Table: volume per atom, formation energy and density of crystals that contain molybdenum

Calculated volume per atom, formation energy and density for 13 crystals that contain molybdenum are tabulated here. Method: vdW-DF-cx, program: SIESTA 5.4.2. Only the mean atomic mass is not computed here. It is derived from the formula.

| crystal | mean atomic mass (u) | volume per atom (Å³) | formation energy (eV/atom) | density (g/cm³) |
|---|---|---|---|---|
| WMoO5 (I4mm) | 51.4 | 17.518 | −1.98 | 4.872 |
| RbLaMgMoO6 (F-43m) | 44.1 | 12.542 | −2.81 | 5.834 |
| Ta2MoO8 (Cmmm) | 53.3 | 13.857 | −2.63 | 6.382 |
| PtMoS4 (P2/m) | 69.9 | 18.157 | −0.56 | 6.391 |
| Ba3Mo2O7 (I4/mmm) | 59.7 | 14.498 | −2.78 | 6.833 |
| NbMoTeSe3 (P3m1) | 92.2 | 22.223 | −0.65 | 6.891 |
| TlMo6Se8 (R-3) | 94.1 | 21.783 | −0.49 | 7.175 |
| TiTa2Mo2Se10 (P3m1) | 92.8 | 21.058 | −0.72 | 7.314 |
| ZrMoCN (P3m1) | 53.3 | 11.449 | −0.70 | 7.730 |
| TaMoTe4 (Pm) | 131.2 | 25.466 | −0.27 | 8.556 |
| WMoTe4 (P-6m2) | 131.7 | 25.107 | −0.13 | 8.710 |
| TaWMoP3 (Cm) | 92.3 | 14.864 | −0.69 | 10.309 |
| WMoN2 (Pmm2) | 77.0 | 10.140 | −0.65 | 12.602 |

Where the mean atomic mass is higher, the formation energy is higher in most cases. TiTa2Mo2Se10 and PtMoS4 run against this: TiTa2Mo2Se10 has the higher mean atomic mass (92.8 u against 69.9 u), yet its formation energy is lower, −0.72 eV/atom against −0.56 eV/atom. Of all entries, WMoTe4 has the highest formation energy at −0.13 eV/atom, while RbLaMgMoO6 has the lowest at −2.81 eV/atom. The 4 crystals that contain oxygen have a mean formation energy of −2.55 eV/atom. The others average −0.54 eV/atom.